## Band gaps of crystals that contain tin

We calculated the band gaps of 9 crystals that contain tin with PBEsol, using VASP. The results are shown in the table below. Before these calculations, the crystal structures had been relaxed with r2SCAN+D3(BJ). The column with the mean atomic mass is different from the others, because it depends only on the formula and not on any calculation.

| crystal | mean atomic mass (u) | band gap (eV) |
|---|---|---|
| SnS2 (R-3m) | 60.9 | 1.33 |
| Sn4Se7S (Cm) | 88.3 | 0.64 |
| ZnSn3O4 (Pmm2) | 60.7 | 0.41 |
| MgSn3O4 (Pmm2) | 55.6 | 0.33 |
| HfSn2Se2S4 (C2/m) | 78.0 | 0.23 |
| ZrSn2Se2S4 (C2/m) | 68.3 | 0.15 |
| CuSn3O4 (Pmm2) | 60.5 | 0.00 |
| CdSn3O4 (Pmm2) | 66.6 | 0.00 |
| TiSn2Se2S4 (C2/m) | 63.5 | 0.00 |

Consider the series TiSn2Se2S4 0.00 eV, ZrSn2Se2S4 0.15 eV, HfSn2Se2S4 0.23 eV. Only one element changes here, each time to the next one down the same group, and the band gap goes up at each step. It is natural to ask whether the band gap and the mean atomic mass are linked. For the crystals in this table, there is no clear sign that they are. Keep in mind that PBEsol usually gives band gaps that are smaller than measured band gaps. These results say nothing about whether each crystal can be made in practice. A few of them exist only on paper.